For 18 crystals of the NiAs type, lattice parameter a, maximum zone-centre phonon frequency without LO shift and Fermi velocity were calculated with PBEsol using SIESTA 5.4.2. The results are listed below.

```
crystal  a (Å)  max. phonon at Γ, no LO shift (cm⁻¹)  mean Fermi velocity (×10⁵ m/s)
PdSn      4.10                                   224                             8.1
FeTe      4.12                                   204                             2.9
TiAs      3.62                                   284                             2.7
NiSn      3.96                                   266                             7.0
CoTe      3.87                                   265                             3.6
AuHg      4.35                                   177                            12.0
CrSb      3.97                                   279                             4.9
CuSn      4.12                                   249                            11.5
FeSe      3.83                                   222                             2.8
TiCu      3.93                                   333                             1.6
HfN       3.12                                   672                             5.1
CoB       3.13                                   786                             5.3
RhSn      3.94                                   206                             7.7
CoS       3.29                                   336                             3.1
CuBi      4.37                                   220                             8.9
NbS       3.26                                   397                             5.2
TiSb      4.00                                   248                             2.5
TaP       3.26                                   431                             3.9
```

Lattice parameter a is largest for CuBi (4.37 Å) and smallest for HfN (3.12 Å). In most pairs of crystals, the one with the larger lattice parameter a has the lower maximum zone-centre phonon frequency without LO shift. CrSb and FeSe do not fit this pattern. Lattice parameter a is larger for CrSb (3.97 Å against 3.83 Å), while its maximum zone-centre phonon frequency without LO shift is higher (279 cm⁻¹ against 222 cm⁻¹). The same deviation appears for CuSn and RhSn. With 4.12 Å against 3.94 Å, the lattice parameter a of CuSn is larger. Its maximum zone-centre phonon frequency without LO shift, 249 cm⁻¹, is nevertheless higher than that of RhSn, 206 cm⁻¹. The 3 entries that contain cobalt have an average lattice parameter a of 3.43 Å, compared with 3.86 Å for all other entries.